# Computed volume per atom and density of crystals that contain copper

For 16 crystals that contain copper, I calculated the volume per atom and density with PBEsol, using GPAW 26.7.0. The values are collected below. The mean atomic mass requires no calculation beyond the formula itself.

```
crystal        structure  mean atomic mass (u)  volume per atom (Å³)  density (g/cm³)
Cs2TiCu2Se4     P4_2/mcm                  84.1                  26.4             5.29
CsCuO               Cmcm                  70.8                  25.4             4.63
CuAsSe2              R3m                  74.1                  23.1             5.33
NaCuCl2             P3m1                  39.4                  22.9             2.86
In2CuCl3           P-3m1                  66.6                  22.5             4.92
CuAgHgSnS4           I-4                  77.4                  22.4             5.74
Cu2BrCl            P-4m2                  60.6                  20.3             4.95
CuSn           NiAs type                  91.1                  18.3             8.27
Cu3PS4             P-43m                  43.7                  16.9             4.28
CuAg2AuPd2Sn2         Pm                 115.8                  16.8            11.41
CuAgPtSn           F-43m                 121.3                  16.0            12.59
In2FeCu4W           R-3m                  90.4                  14.2            10.55
LuCu5              F-43m                  82.1                  13.6            10.00
CoCu2           fluorite                  62.0                  13.4             7.70
Ni4Cu5Sn3           P3m1                  75.7                  13.1             9.57
Cu4Pd             P4_2/m                  72.1                  12.2             9.85
```

The density and the volume per atom broadly move in opposite directions. Crystals with a higher density mostly have a smaller volume per atom. Compare CuAsSe2 with Cu3PS4. The density is 5.33 g/cm³ for CuAsSe2 and 4.28 g/cm³ for Cu3PS4, so it is higher for CuAsSe2, yet the volume per atom of CuAsSe2, 23.1 Å³, is larger than the 16.9 Å³ of Cu3PS4. For CuAsSe2, the larger volume per atom is outweighed by a higher mean atomic mass, 74.1 u as opposed to 43.7 u for Cu3PS4. As density is mean atomic mass over volume per atom, this accounts for CuAsSe2 being the denser crystal. A comparison of CuAg2AuPd2Sn2 with CoCu2 also runs against the trend. With 11.41 g/cm³ against 7.70 g/cm³, CuAg2AuPd2Sn2 has the higher density, but its volume per atom of 16.8 Å³ is larger than that of CoCu2, which is 13.4 Å³. The higher density of CuAg2AuPd2Sn2 follows entirely from the masses involved. Its mean atomic mass is 115.8 u, against 62.0 u for CoCu2, and this more than compensates for the larger volume per atom, density being mean atomic mass divided by volume per atom. At the upper end of the volume per atom values is Cs2TiCu2Se4 with 26.4 Å³. At the lower end is Cu4Pd with 12.2 Å³.